Computed density of states near the Fermi level and volume per atom for crystals of space group P4/mmm

The table below lists the density of states near the Fermi level and volume per atom of 20 crystals of space group P4/mmm, as calculated with LDA in Quantum ESPRESSO 7.5.

| crystal | DOS within 0.2 eV of the Fermi level (states/eV per atom) | volume per atom (Å³) |
|---|---|---|
| Mn2CrAlN | 0.962 | 10.2 |
| Al2Ru | 0.348 | 16.2 |
| Fe2CoNi | 1.156 | 10.6 |
| NbW3 | 0.379 | 15.8 |
| HfTiN2 | 0.377 | 10.2 |
| CdPdO2 | 0.419 | 11.8 |
| ZnIn2AgPt4 | 0.227 | 15.5 |
| TiTaCo6 | 1.038 | 10.9 |
| Ta3Nb | 1.368 | 17.2 |
| TiTaC2 | 0.290 | 10.3 |
| KBaTi2O6 | 0.495 | 12.0 |
| La2ScFeSe6 | 0.720 | 22.8 |
| TiNbN2 | 0.451 | 9.8 |
| ZnNi | 0.284 | 11.1 |
| FePd | 0.620 | 12.8 |
| Mg2PbPBr3 | 0.132 | 25.3 |
| NiSi | 0.396 | 10.7 |
| TiAlCN | 0.064 | 9.1 |
| ZrHfC2 | 0.141 | 12.2 |
| TiVCN | 0.512 | 8.9 |

Across these crystals, the density of states near the Fermi level varied without any evident pattern with respect to the volume per atom.